**Calculated effective electron mass, density, band gap and effective hole mass of crystals that contain scandium**

The table below lists the calculated effective electron mass, density, band gap and effective hole mass of 17 crystals that contain scandium, obtained with LDA in CP2K 2026.2.

```
crystal             electron mass (mₑ)  density (g/cm³)  band gap (eV)  hole mass (mₑ)
Sc4InN5 (R-3m)                   0.353             5.41          0.329            0.38
Sc2SbAsTe2Se4 (Pm)               0.477             5.78          0.339            0.18
ScBi2SbSe6 (R3m)                 0.254             6.82          0.349            0.24
Y2ScGaN4 (R-3m)                  0.298             6.04          0.453            0.60
Sc5AlN6 (P31m)                   0.401             3.77          0.508            0.36
Sc3SbTe3Se3 (Pm)                 0.775             5.50          0.626            0.32
Y2ScInN4 (P2/m)                  0.245             6.39          0.635            0.39
Sc2CdS4 (spinel)                 0.215             3.70          0.662            0.38
Sc2Ge2Se5 (P-3m1)                0.231             5.24          0.672            0.66
Sc2AlGaSe6 (R3)                  0.503             4.97          0.673            0.31
Sc2Se3 (R-3m)                    0.482             4.80          0.898            0.69
ScAl2In2N5 (R3m)                 0.217             5.13          1.264            0.68
ScInN2 (I4_1/amd)                0.224             6.68          1.610            0.50
ScInN2 (Pmn2_1)                  0.365             5.37          1.629            1.08
Sc2AlInN4 (P-4m2)                0.327             4.53          1.818            5.76
ScZnGaO4 (R3m)                   0.349             5.27          2.405            2.30
ScGaO3 (C2/m)                    1.080             5.05          3.985            1.93
```

Of all entries, Sc2AlInN4 shows the largest effective hole mass (5.76 mₑ), while Sc2SbAsTe2Se4 shows the smallest (0.18 mₑ). If the rows are compared pairwise, the one with the larger band gap usually also has the larger effective hole mass. Compare Sc2AlGaSe6 with Y2ScGaN4. With 0.673 eV against 0.453 eV, Sc2AlGaSe6 has the larger band gap, and still its effective hole mass is smaller: 0.31 mₑ against 0.60 mₑ.